Values of substitution energy and change in volume per atom for point defects in crystals that contain zinc

For each of 18 point defects in crystals that contain zinc, the table gives the substitution energy and change in volume per atom as calculated with PBE in the unnamed code.

| crystal | crystal structure | defect | substitution energy (eV) | change in volume (%) |
|---|---|---|---|---|
| Mg3Zn5O8 | Cm | Ag-doped, cell of 32 atoms | 3.859 | 1.8 |
| ZnCd3SeS3 | Pmm2 | N-doped, cell of 32 atoms | 3.683 | -3.0 |
| ZnSnAs2 | P-4m2 | Bi-doped, cell of 32 atoms | 1.816 | 4.2 |
| Zn2Cd2Te3Se | R3m | P-doped, cell of 32 atoms | 1.738 | -1.1 |
| Zn7CdS8 | P3m1 | Ag-doped, cell of 64 atoms | 1.644 | -0.4 |
| Mg2Zn3SnSe3S3 | P31m | As-doped, cell of 36 atoms | 1.335 | -0.6 |
| Zn2GeSnN4 | Pc | Ga-doped, cell of 32 atoms | 1.113 | 0.2 |
| MgZn3Hg2S6 | Cm | Ga-doped, cell of 24 atoms | 1.004 | 1.8 |
| Zn2Cd2SeS3 | P3m1 | Br-doped, cell of 32 atoms | 0.952 | 3.5 |
| Zn2CdTe3 | P3m1 | In-doped, cell of 24 atoms | 0.923 | 3.4 |
| MgZnSe2 | P3m1 | Al-doped, cell of 36 atoms | 0.842 | 1.2 |
| MnZn2Te3 | Imm2 | I-doped, cell of 36 atoms | 0.743 | 0.7 |
| KZnF3 | cubic perovskite | Cd-doped, cell of 40 atoms | 0.692 | 2.8 |
| CaZn2Sb2 | P-3m1 | Al-doped, cell of 30 atoms | 0.443 | 0.4 |
| MgZnSi2N4 | P2_1 | O-doped, cell of 32 atoms | -0.098 | 1.7 |
| Zn2SiGeAs4 | I-4 | Al-doped, cell of 32 atoms | -0.163 | 0.5 |
| Mg2Zn5O7 | R3m | Y-doped, cell of 42 atoms | -0.555 | 2.8 |
| ZnAgPt2 | P4/mmm | Mg-doped, cell of 32 atoms | -1.940 | -0.2 |

No clear relation between substitution energy and change in volume per atom appears in this table. Extremes of substitution energy: maximum 3.859 eV (Ag-doped Mg3Zn5O8), minimum -1.940 eV (Mg-doped ZnAgPt2).

Each defect is neutral, and its energy counts the exchanged atoms against the pure elements.